Table of lattice parameter c and density for crystals of space group P-62m that contain germanium

The table lists the lattice parameter c and density of 13 crystals of space group P-62m that contain germanium, calculated with PBEsol in the unnamed plane-wave code.

| crystal | c (Å) | density (g/cm³) |
|---|---|---|
| Cu2Ge | 2.737 | 8.5 |
| Ge | 2.958 | 6.6 |
| MnPdGe | 2.999 | 9.1 |
| TiVGe | 3.316 | 6.4 |
| Ta6Si2Ge | 3.383 | 13.8 |
| Pd2Ge | 3.391 | 10.7 |
| Ti3Nb3SiGe2 | 3.569 | 6.9 |
| HfFeGe | 3.678 | 11.6 |
| ZrTiGe | 3.694 | 6.6 |
| Zr3Ti3SiGe2 | 3.709 | 6.2 |
| TaFeGe | 3.732 | 12.5 |
| ScRhGe | 3.798 | 7.6 |
| Zr6GeBi2 | 3.943 | 8.7 |

At 3.943 Å, the lattice parameter c of Zr6GeBi2 is the largest in the table. That of Cu2Ge, 2.737 Å, is the smallest. Across this table, the lattice parameter c gives no clear guide to the density.